Below are Fermi velocity and density of states near the Fermi level of 10 crystals that contain copper. We calculated them with GPAW at the RPBE level. The crystal structures were relaxed beforehand with PBEsol. The mean atomic mass is not a calculated result. It follows from the formula.

| crystal | mean Fermi velocity (×10⁵ m/s) | DOS within 0.2 eV of the Fermi level (states/eV per atom) | mean atomic mass (u) |
|---|---|---|---|
| CoCu (NiAs type) | 3.155 | 1.0 | 61 |
| CoCu (WC type) | 3.381 | 0.9 | 61 |
| CoCu3 (Pmmm) | 3.097 | 0.8 | 62 |
| CuPt (Pmmn) | 3.641 | 0.8 | 129 |
| CoNiCu2 (P4mm) | 3.358 | 0.7 | 61 |
| CuIrW2 (Pmm2) | 4.043 | 0.6 | 156 |
| AlCoCu2 (P4mm) | 3.632 | 0.5 | 53 |
| Cu2AsBr (P3m1) | 5.341 | 0.3 | 70 |
| CuAuSn2 (P-3m1) | 11.421 | 0.3 | 124 |
| CuSbS2 (R-3m) | 4.514 | 0.2 | 62 |

CuAuSn2 has the highest Fermi velocity here (11.421 ×10⁵ m/s). CoCu3 has the lowest (3.097 ×10⁵ m/s). Crystals with a higher density of states near the Fermi level mostly have a lower Fermi velocity. Compare CoCu (WC type) (density of states near the Fermi level 0.9 states/eV per atom, Fermi velocity 3.381 ×10⁵ m/s) with CoCu3 (density of states near the Fermi level 0.8 states/eV per atom, Fermi velocity 3.097 ×10⁵ m/s). Here the crystal with the higher density of states near the Fermi level has the higher Fermi velocity. 5 crystals in the table contain cobalt. Their mean Fermi velocity is 3.325 ×10⁵ m/s, compared with 5.792 ×10⁵ m/s for the remaining ones.